For 7 point defects in crystals that contain platinum, the table lists the maximum shift of a host atom and defect formation energy as computed with SevenNet-0. I ran all calculations in SevenNet.

| crystal | crystal structure | defect | max. shift of a host atom (Å) | defect formation energy (eV) |
|---|---|---|---|---|
| Al3Pt2 | P-3m1 | O interstitial, −0.8% biaxial strain in the (0001) plane, cell of 31 atoms | 0.348 | -0.67 |
| PdPt3Si4 | Pm | Si vacancy (site 1 of 4), cell of 31 atoms | 0.151 | 0.58 |
| NaPt2 | cubic Laves | Na vacancy, cell of 23 atoms | 0.114 | 1.12 |
| TiPt3 | Cmmm | Pt vacancy (site 2 of 2), −0.5% biaxial strain in the (110) plane, cell of 31 atoms | 0.092 | 1.35 |
| PtRu | P4/mmm | Pt vacancy, cell of 31 atoms | 0.186 | 1.45 |
| Ni2PdPt | Pmmm | Pt vacancy, cell of 31 atoms | 0.087 | 1.91 |
| AlPtMo6 | Pm-3 | Al vacancy, cell of 31 atoms | 0.028 | 3.15 |

I find the largest maximum shift of a host atom for the O interstitial in Al3Pt2 and the smallest for the Al vacancy in AlPtMo6, at 0.348 Å and 0.028 Å respectively. I observe a tendency for the maximum shift of a host atom to decrease as the defect formation energy increases, with some exceptions. An exception is found for the Pt vacancy in PtRu and the Na vacancy in NaPt2: the defect formation energy of the Pt vacancy in PtRu is higher (1.45 eV against 1.12 eV), yet its maximum shift of a host atom is larger (0.186 Å against 0.114 Å). Here the defects carry no charge, and atoms removed or added are exchanged with the pure elements.